### Results for crystals that contain lead: density, transverse speed of sound, longitudinal speed of sound and elastic constant C33

The table lists the density, transverse speed of sound, longitudinal speed of sound and elastic constant C33 of 13 crystals that contain lead, calculated with PET-OMat-S in UPET 0.3.1.

```
crystal,structure,density (g/cm³),transverse speed of sound (km/s),longitudinal speed of sound (km/s),C33 (GPa)
CdPb4Te4S,R3m,7.630,0.842,2.457,52.63
Cu2Pb,I4/mmm,10.370,1.121,2.966,97.03
NdSn2Pb,P4/mmm,8.626,1.244,2.799,60.73
GePb3C2,P6_3mc,8.466,1.533,3.059,77.21
RhPb,NiAs type,12.106,1.727,3.564,185.07
MgPb2Te2Se,P-3m1,6.984,1.745,3.183,63.88
CaSnPbCl6,P312,3.449,1.777,3.519,32.06
NbSnPbC,P3m1,8.237,1.788,3.375,105.58
Ge3Sn2Pb2C,R3m,6.487,1.811,3.360,87.01
YRu3Pb2,P6/mmm,10.777,2.023,4.111,239.50
MgSnPbS3,P3m1,5.316,2.321,4.250,99.23
Si3Ge3PbC,R3m,5.248,2.367,4.628,117.75
CaFe2PbO6,P4/mmm,6.460,3.434,6.018,221.28
```

YRu3Pb2 has the highest elastic constant C33, at 239.50 GPa. CaSnPbCl6 has the lowest, at 32.06 GPa. The elastic constant C33 mostly follows the longitudinal speed of sound. A crystal whose longitudinal speed of sound is higher usually also has a higher elastic constant C33.

Compare CaSnPbCl6 and Cu2Pb: the longitudinal speed of sound of CaSnPbCl6 is higher (3.519 km/s against 2.966 km/s), while its elastic constant C33 of 32.06 GPa is lower than the 97.03 GPa of Cu2Pb. With a longitudinal speed of sound of 3.564 km/s for RhPb and 3.519 km/s for CaSnPbCl6, the two are close in longitudinal speed of sound, yet their elastic constants C33 differ clearly: 185.07 GPa against 32.06 GPa.